**Table of effective hole mass, density, effective electron mass and volume per atom for crystals that contain fluorine**

Listed below are 6 crystals that contain fluorine and their effective hole mass, density, effective electron mass and volume per atom, each computed in SIESTA with PW91.

| crystal | structure | hole mass (mₑ) | density (g/cm³) | electron mass (mₑ) | volume per atom (Å³) |
|---|---|---|---|---|---|
| MgF2 | rutile | 3.21 | 3.0 | 0.52 | 11.59 |
| NaF | CsCl type | 2.70 | 3.0 | 0.54 | 11.59 |
| LiZnAlF6 | P312 | 2.34 | 3.8 | 0.57 | 10.48 |
| Cs2CaHgF6 | Fm-3m | 1.64 | 5.3 | 0.69 | 19.46 |
| Cs3Cd2PbF9 | P-3m1 | 1.15 | 5.5 | 0.53 | 20.16 |
| Rb2HgF4 | I4/mmm | 0.90 | 5.0 | 0.64 | 21.35 |

In general, the density is lower where the effective hole mass is larger. Compare Cs2CaHgF6 and Rb2HgF4: the effective hole mass is larger for Cs2CaHgF6 (1.64 mₑ against 0.90 mₑ), whereas the density of Cs2CaHgF6 is higher (5.3 g/cm³ against 5.0 g/cm³). This does not follow the tendency.

With PW91, slightly larger volumes than measured are typically obtained, which leads to slightly low densities.